### Density, shortest interatomic distance and width of the top valence band across crystals that contain selenium

Calculations with PBE+D3(BJ) in the unnamed plane-wave code supplied the density, shortest interatomic distance and width of the top valence band for the 9 crystals that contain selenium listed here. Mean atomic masses follow from the chemical formulas and are therefore not computed quantities.

\begin{tabular}{lrrrrr}
\hline
crystal & structure & density (g/cm³) & mean atomic mass (u) & shortest distance (Å) & top valence band width (eV) \\
\hline
GaSe & P6\_3/mmc & 5.0 & 74.35 & 2.444 & 2.25 \\
GaSe & R3m & 5.1 & 74.35 & 2.444 & 2.31 \\
GeSe & GeS type & 5.3 & 75.80 & 2.584 & 1.54 \\
InSe & P6\_3/mmc & 5.5 & 96.90 & 2.660 & 1.71 \\
SnSe2 & CdI2 type & 6.0 & 92.22 & 2.730 & 1.99 \\
MoSe2 & 2H-MoS2 type & 7.1 & 84.63 & 2.526 & 1.39 \\
Bi2Se3 & tetradymite & 7.7 & 130.97 & 2.863 & 1.43 \\
WSe2 & 2H-MoS2 type & 9.5 & 113.93 & 2.534 & 1.52 \\
WSe2 & P6\_3/mmc & 9.5 & 113.93 & 2.534 & 1.52 \\
\hline
\end{tabular}

- Of all the entries, GaSe (R3m) shows the largest width of the top valence band and MoSe2 the smallest: 2.31 eV against 1.39 eV.
- Broadly speaking, width of the top valence band and density move in opposite directions in this table.
- One departure from the rule concerns WSe2 (2H-MoS2 type) and MoSe2. Although WSe2 (2H-MoS2 type) has the larger width of the top valence band (1.52 eV, compared with 1.39 eV), its density of 9.5 g/cm³ is higher than the 7.1 g/cm³ of MoSe2.
- A close match in width of the top valence band does not guarantee a close match in density. GeSe and WSe2 (2H-MoS2 type) lie at 1.54 eV and 1.52 eV in the one, yet at 5.3 g/cm³ and 9.5 g/cm³ in the other.